### Volume per atom and elastic constant C12 for crystals with the zinc-blende structure

For 7 crystals with the zinc-blende structure, the volume per atom and elastic constant C12 were calculated in VASP with PBEsol. The results are tabulated here.

```
crystal  volume per atom (Å³)  C12 (GPa)
ZrC                     16.09      140.7
InN                     15.52      115.9
TaGe                    24.28       93.8
CdS                     24.81       55.0
AgTe                    29.79       53.0
MnSe                    24.60       35.4
CaTe                    43.16       25.9
```

CaTe has the largest volume per atom in the table (43.16 Å³), and InN has the smallest volume per atom (15.52 Å³). Where the elastic constant C12 is higher, the volume per atom is usually smaller. ZrC runs against this: its elastic constant C12 is higher than that of InN (140.7 GPa against 115.9 GPa), yet its volume per atom is larger (16.09 Å³ against 15.52 Å³).